**A survey of crystals of three elements: computed formation energy, elastic constant C12 and shear modulus**

Gathered in the table are 13 crystals of three elements, together with their formation energy, elastic constant C12 and shear modulus as calculated with CP2K using LDA.

| crystal | structure | formation energy (eV/atom) | C12 (GPa) | shear modulus (GPa) |
|---|---|---|---|---|
| GeBi2Se4 | R3m | -0.251 | 30 | 15.72 |
| Ga3InTe4 | P3m1 | -0.316 | 21 | 16.10 |
| ScNO4 | I4_1/amd | -1.791 | 37 | 74.16 |
| B2AsN | P3m1 | -0.060 | 133 | 139.06 |
| MoAsBr | R3m | -0.323 | 40 | 40.71 |
| AlInO3 | cubic perovskite | -2.147 | 148 | 97.96 |
| In2Se2S | P-3m1 | -0.534 | 38 | 14.89 |
| Cd3SeS2 | I-4m2 | -0.618 | 39 | 17.59 |
| GaInSb2 | P-4m2 | -0.113 | 23 | 26.78 |
| B4PN3 | P-6m2 | -0.468 | 208 | 65.89 |
| GeSn2C | P-4m2 | 0.688 | 45 | 50.02 |
| Si3Sn2C | P3m1 | 0.403 | 53 | 48.55 |
| InAlSb2 | P3m1 | -0.128 | 35 | 26.37 |

At one end of the range of elastic constants C12 stands B4PN3 with 208 GPa, at the other Ga3InTe4 with 21 GPa. The data suggest that the shear modulus is generally higher in crystals whose elastic constant C12 is higher.

One pair that goes against it is In2Se2S and GaInSb2. Although In2Se2S has the higher elastic constant C12, 38 GPa compared with 23 GPa, its shear modulus of 14.89 GPa is lower than the 26.78 GPa of GaInSb2. Averaged over the 3 crystals that contain nitrogen, the elastic constant C12 is 126 GPa, while the other crystals average 47 GPa.